Calculation results for point defects in crystals that contain titanium, density of states near the Fermi level, distance to the site's neighbours and change in volume per atom

The table covers 8 point defects in crystals that contain titanium. Its columns give the density of states near the Fermi level, distance to the site's neighbours and change in volume per atom. Every value comes from a calculation with HSE12s in the unnamed plane-wave code.

| crystal | crystal structure | defect | DOS within 0.4 eV of the Fermi level (states/eV per atom) | mean distance to neighbours (Å) | change in volume (%) |
|---|---|---|---|---|---|
| Ti3In | P6_3/mmc | Zn-doped, cell of 24 atoms | 0.802 | 2.8800 | -1.3 |
| Ti3Au | Pm-3n | 25% Ni | 0.761 | 2.7772 | -2.3 |
| Ti2Pd | I4/mmm | Zr-doped, cell of 27 atoms | 0.546 | 2.9817 | 1.5 |
| Ti2InN | P6_3/mmc | Sn-doped, cell of 32 atoms | 0.380 | 2.9927 | -0.1 |
| TiAlCu2 | Heusler | Nb-doped, cell of 32 atoms | 0.354 | 2.6543 | 0.4 |
| Ti2GaC | P6_3/mmc | Si-doped, cell of 32 atoms | 0.263 | 2.9111 | -0.9 |
| Ba3TiTa2O9 | P-3m1 | Cl-doped, cell of 45 atoms | 0.224 | 2.3904 | 2.8 |
| TiS | WC type | Sn-doped, cell of 36 atoms | 0.186 | 2.6225 | 2.5 |

- Where the density of states near the Fermi level is higher, the change in volume per atom is mostly smaller.
- Check Zr-doped Ti2Pd and Si-doped Ti2GaC for yourself. Zr-doped Ti2Pd has the higher density of states near the Fermi level (0.546 states/eV per atom, against 0.263 states/eV per atom for Si-doped Ti2GaC), yet its change in volume per atom (1.5 %) is larger than that of Si-doped Ti2GaC (-0.9 %).
- For Zn-doped Ti3In, the density of states near the Fermi level is 0.802 states/eV per atom. No other crystal here reaches that. At the other end stands Sn-doped TiS, with 0.186 states/eV per atom.